Here we turn to 16 point defects in crystals that contain oxygen. Their distance to the site's neighbours, change in volume per atom and substitution energy, as calculated with PBEsol in Quantum ESPRESSO, are listed in the table that follows.

```
crystal    crystal structure                      defect  mean distance to neighbours (Å)  change in volume (%)  substitution energy (eV)
BaSrTi2O6               I4mm   N-doped, cell of 40 atoms                           1.9403                 0.220                     5.215
In2CdO4               spinel   F-doped, cell of 28 atoms                           2.3618                 1.814                    −0.527
Li2O            antifluorite  Pb-doped, cell of 24 atoms                           2.3390                17.977                     6.742
K3TaO8                 I-42m  Na-doped, cell of 24 atoms                           2.6910                −3.146                     0.598
AlInO3              P6_3/mmc   F-doped, cell of 30 atoms                           1.9629                 2.089                     0.882
Na2TaO3                 C2/m  Ca-doped, cell of 36 atoms                           2.3643                 0.153                    −0.396
Sr2ZrTiO6               I4/m  La-doped, cell of 30 atoms                           2.7962                 0.243                    −0.346
LiMnPO4                  I-4  Co-doped, cell of 35 atoms                           1.9626                −0.977                     1.717
Hg6Si2O7                C2/m  Zn-doped, cell of 30 atoms                           1.9198                −0.583                    −0.702
GaIn3O6                   R3  Sn-doped, cell of 40 atoms                           2.1213                 0.904                     0.518
ZnSiO3                   R32  Al-doped, cell of 40 atoms                           1.9194                 0.721                     0.650
Si3GeO8                 Cmmm  Ga-doped, cell of 24 atoms                           1.9277                 3.452                     4.473
KNb4O5F               P4/mmm   B-doped, cell of 33 atoms                           2.1193                 0.988                     7.446
IrO2                P4_2/mnm   F-doped, cell of 24 atoms                           2.0720                 1.074                     0.548
HfTiO4              P2_12_12  Nb-doped, cell of 24 atoms                           2.0077                 1.885                     1.600
AlAgO2              P6_3/mmc   P-doped, cell of 32 atoms                           2.4431                 5.131                     6.070
```

Of the crystals in the table, La-doped Sr2ZrTiO6 has the largest distance to the site's neighbours, 2.7962 Å, and Al-doped ZnSiO3 the smallest, 1.9194 Å. Comparing the distance to the site's neighbours with the substitution energy, we find no clear pattern connecting the two for these crystals.

The 3 crystals that contain silicon have a mean distance to the site's neighbours of 1.9223 Å, while the remaining ones average 2.2447 Å. With 1.9198 Å and 1.9277 Å, Zn-doped Hg6Si2O7 and Ga-doped Si3GeO8 hardly differ in distance to the site's neighbours, and yet the substitution energy of Zn-doped Hg6Si2O7, −0.702 eV, is clearly distinct from that of Ga-doped Si3GeO8, 4.473 eV. The defect energies are for neutral defects, with atoms exchanged with the pure elements.